# Point defects in crystals that contain titanium: maximum gap near the Fermi level and maximum atomic spin moment

Using CP2K, the maximum gap near the Fermi level and maximum atomic spin moment were calculated at the LDA level for 8 point defects in crystals that contain titanium, and the values are summarised in the following table. The crystal structures used in these calculations had previously been relaxed with PBEsol.

| crystal | crystal structure | defect | max. gap near the Fermi level (eV) | max. spin moment of an atom (μB) |
|---|---|---|---|---|
| TiSiO4 | P2 | Cl-doped, cell of 36 atoms | 3.3 | 0.474 |
| Mg2TiGeO6 | R3 | Mg vacancy (site 2 of 2), cell of 39 atoms | 3.0 | 0.381 |
| ZrTiPb2O6 | P4mm | O vacancy (next to 1 Ti), cell of 29 atoms | 1.7 | 0.023 |
| TiGeO3 | – | 25% Sb, sheet | 1.7 | 0.335 |
| La2Ti2O7 | Cmc2_1 | 7.14% N | 1.4 | 0.796 |
| TiGeO4 | Cmmm | Ge vacancy, cell of 23 atoms | 1.4 | 1.033 |
| TiO2 | Imma | 12.5% N, +3% biaxial strain in the (100) plane | 0.8 | 0.751 |
| TiMnO3 | R3c | Ag-doped, cell of 40 atoms | 0.7 | 4.452 |

A larger maximum gap near the Fermi level is, on the whole, accompanied by a smaller maximum atomic spin moment. The comparison of Cl-doped TiSiO4 with the O vacancy in ZrTiPb2O6 runs counter to this trend. Although Cl-doped TiSiO4 has the larger maximum gap near the Fermi level of the two (3.3 eV against 1.7 eV), its maximum atomic spin moment is larger (0.474 μB against 0.023 μB). Cl-doped TiSiO4 shows the largest maximum gap near the Fermi level (3.3 eV) and Ag-doped TiMnO3 the smallest (0.7 eV).